Point defects in crystals that contain aluminium, calculated change in volume per atom, substitution energy and maximum gap near the Fermi level

For 10 point defects in crystals that contain aluminium we calculated the change in volume per atom, substitution energy and maximum gap near the Fermi level with PBEsol in VASP. The values are set out in the following table.

```
crystal   crystal structure                                                                 defect  change in volume (%)  substitution energy (eV)  max. gap near the Fermi level (eV)
Al2SiO5                Pnnm                                             Ge-doped, cell of 32 atoms                 2.571                      5.63                                2.65
Al3Sb2As               P3m1                                             Sn-doped, cell of 24 atoms                 1.728                      0.99                                0.41
LiAlO2                 R-3m     Pb-doped, +1% biaxial strain in the (0001) plane, cell of 52 atoms                 1.589                      9.24                                3.13
AlInCdO4                R3m                                             Ge-doped, cell of 28 atoms                 1.548                      3.71                                0.85
Al2O3                  R-3c                                             Si-doped, cell of 40 atoms                 1.310                      5.03                                4.60
Al2GaSb3               Imm2                                             Sn-doped, cell of 30 atoms                 0.021                      0.83                                0.66
Al2AsP                   Cm  Ga-doped, −3.6% biaxial strain in the (11-20) plane, cell of 36 atoms                -0.063                      0.34                                0.67
Al4Bi2O9               Pbam                                             Pb-doped, cell of 30 atoms                -0.096                      1.57                                2.46
Al2SbAs                C222                                             Si-doped, cell of 24 atoms                -0.452                      1.46                                0.57
Sc2AlN3                Immm                                             Ti-doped, cell of 30 atoms                -1.578                      0.24                                0.27
```

Si-doped Al2O3 shows the largest maximum gap near the Fermi level in the table, at 4.60 eV, whilst Ti-doped Sc2AlN3 shows the smallest, at 0.27 eV. Crystals whose substitution energy is higher mostly show a larger maximum gap near the Fermi level as well. Compare Sn-doped Al3Sb2As with Ga-doped Al2AsP: substitution energy 0.99 eV against 0.34 eV, maximum gap near the Fermi level 0.41 eV against 0.67 eV. Here the higher substitution energy comes with a smaller maximum gap near the Fermi level, contrary to the tendency. The 5 crystals that contain oxygen have a mean maximum gap near the Fermi level of 2.74 eV, against 0.52 eV for the remainder. The defects carry no charge, and the energies quoted assume atoms are exchanged with the pure elements.